The table below lists the density and mean nearest-neighbour distance of 16 crystals of three elements, which we calculate with vdW-DF-cx in SIESTA. The formula fixes the mean atomic mass, so this column does not depend on the calculations.

| crystal | structure | mean atomic mass (u) | density (g/cm³) | mean nearest-neighbour distance (Å) |
|---|---|---|---|---|
| Al6Cu2Ru | I4/mmm | 43.3 | 4.35 | 2.5154 |
| ZnSnP2 | I-42d | 61.5 | 4.42 | 2.4306 |
| Sr3CrN3 | P6_3/m | 51.0 | 4.45 | 2.1286 |
| NaNbO3 | R3c | 32.8 | 4.50 | 2.0155 |
| Ca2Zn5O7 | R3m | 37.1 | 4.61 | 2.0015 |
| TiVSi2 | Cmmm | 38.7 | 4.72 | 2.5227 |
| HfSnS4 | P-3m1 | 70.9 | 5.30 | 2.5726 |
| CsPbF3 | Amm2 | 79.4 | 5.86 | 2.5764 |
| PbSnS2 | R-3m | 97.5 | 6.34 | 2.9297 |
| PbSnS2 | C2/m | 97.5 | 6.35 | 2.9231 |
| Ta2MoO8 | Cmmm | 53.3 | 6.38 | 1.9239 |
| SrNi2Ge2 | I4/mmm | 70.1 | 6.67 | 2.5398 |
| Zr3CN2 | P-3m1 | 52.3 | 7.08 | 2.2904 |
| Zr4CN3 | C2/m | 52.4 | 7.13 | 2.2909 |
| Ni3Ag3Sn2 | P4mm | 92.1 | 9.75 | 2.6673 |
| Ni3Ag3Sn2 | Amm2 | 92.1 | 9.85 | 2.6662 |

The mean nearest-neighbour distance and the mean atomic mass largely go together: a larger mean nearest-neighbour distance usually comes with a higher mean atomic mass. The tendency does not hold for TiVSi2 and Ta2MoO8. With 2.5227 Å against 1.9239 Å, TiVSi2 has the larger mean nearest-neighbour distance, yet its mean atomic mass is lower: 38.7 u against 53.3 u. PbSnS2 (R-3m) has the largest mean nearest-neighbour distance in the table, 2.9297 Å, and Ta2MoO8 has the smallest, 1.9239 Å. With 2.5227 Å and 2.5398 Å, the mean nearest-neighbour distance of TiVSi2 and SrNi2Ge2 is almost equal, while the mean atomic mass is 38.7 u for TiVSi2 and 70.1 u for SrNi2Ge2.